## Computed change in volume per atom and distance to the site's neighbours for point defects in crystals that contain platinum

The table below lists the change in volume per atom and distance to the site's neighbours of 10 point defects in crystals that contain platinum, all calculated with MACE-MPA-0 in MACE.

```json
[
  {"crystal": "BaPtSb", "crystal structure": "P-6m2", "defect": "Cu-doped, cell of 24 atoms", "change in volume (%)": -0.4, "mean distance to neighbours (Å)": 2.6239},
  {"crystal": "Pt2SiGe", "crystal structure": "P2_1/m", "defect": "25% Zn", "change in volume (%)": 0.9, "mean distance to neighbours (Å)": 2.7387},
  {"crystal": "Al6CuPt", "crystal structure": "P4/mmm", "defect": "Ga-doped, cell of 32 atoms", "change in volume (%)": 0.3, "mean distance to neighbours (Å)": 2.8918},
  {"crystal": "Al3CoPtRu", "crystal structure": "P4mm", "defect": "Ni-doped, cell of 24 atoms", "change in volume (%)": -0.9, "mean distance to neighbours (Å)": 2.7290},
  {"crystal": "GdYPt2Bi2", "crystal structure": "R3m", "defect": "Lu-doped, cell of 24 atoms", "change in volume (%)": -0.6, "mean distance to neighbours (Å)": 2.8627},
  {"crystal": "PtSi", "crystal structure": "Pnma", "defect": "6.25% Sb", "change in volume (%)": 2.2, "mean distance to neighbours (Å)": 2.7616},
  {"crystal": "Rb2PtC2", "crystal structure": "P-3m1", "defect": "N-doped, cell of 30 atoms", "change in volume (%)": 0.5, "mean distance to neighbours (Å)": 1.2229},
  {"crystal": "PdPtGe", "crystal structure": "Pm", "defect": "11.1% Zn", "change in volume (%)": 0.3, "mean distance to neighbours (Å)": 2.8218},
  {"crystal": "Ti2Pt2SiGe", "crystal structure": "P-4m2", "defect": "P-doped, cell of 24 atoms", "change in volume (%)": -0.7, "mean distance to neighbours (Å)": 2.5706},
  {"crystal": "LiMg2Pt", "crystal structure": "R-3m", "defect": "Au-doped, +2% biaxial strain in the (111) plane, cell of 32 atoms", "change in volume (%)": 0.1, "mean distance to neighbours (Å)": 2.7995}
]
```

At one end of the range stands Ga-doped Al6CuPt, whose distance to the site's neighbours of 2.8918 Å is the largest in the table, and at the other end N-doped Rb2PtC2, with 1.2229 Å. Within this set, knowing the change in volume per atom of a crystal says little about its distance to the site's neighbours.